## Point defects in crystals that contain silicon: computed defect formation energy and maximum shift of a host atom

The defect formation energy and maximum shift of a host atom given below were computed for 9 point defects in crystals that contain silicon at the rev-vdW-DF2 level, with CP2K 2026.2 used for all runs.

| crystal | crystal structure | defect | defect formation energy (eV) | max. shift of a host atom (Å) |
|---|---|---|---|---|
| Si3Sn3N8 | Pm | Si-on-Sn antisite (site 2 of 3), cell of 28 atoms | -4.11 | 0.4 |
| Sr2Si | Pnma | H interstitial, cell of 25 atoms | 0.15 | 0.4 |
| Si5Ge2SnC4 | Cm | Ge vacancy (next to 4 Si), cell of 23 atoms | 0.23 | 0.8 |
| SiGeSn2 | P3m1 | Sn vacancy (next to 1 Ge and 3 Sn), cell of 31 atoms | 0.54 | 0.6 |
| PdPtSi2 | P2_1/m | Si vacancy (site 1 of 2), cell of 31 atoms | 1.04 | 0.2 |
| Si2Ge5C | P3m1 | C-on-Si antisite (site 1 of 2), cell of 32 atoms | 1.80 | 0.3 |
| W4Si5Ge3 | Amm2 | W vacancy (next to 6 Ge and 4 Si), cell of 23 atoms | 2.19 | 0.1 |
| Si5C | P3m1 | Si vacancy (site 5 of 5), cell of 23 atoms | 2.61 | 0.2 |
| NbW2Si5Ge | Cm | Si vacancy (site 5 of 5), cell of 26 atoms | 2.76 | 0.1 |

Where a crystal has a higher defect formation energy than another, its maximum shift of a host atom is in most cases smaller. A counterexample is given by the Ge vacancy in Si5Ge2SnC4 and the Si-on-Sn antisite in Si3Sn3N8. Although the Ge vacancy in Si5Ge2SnC4 has the higher defect formation energy (0.23 eV against -4.11 eV), a larger maximum shift of a host atom is obtained for it (0.8 Å against 0.4 Å). Averaged over the 3 crystals that contain tin, the maximum shift of a host atom comes to 0.6 Å, while the other crystals give a mean of 0.2 Å.

Only neutral defects are considered. Their energies are for atoms exchanged with the pure elements.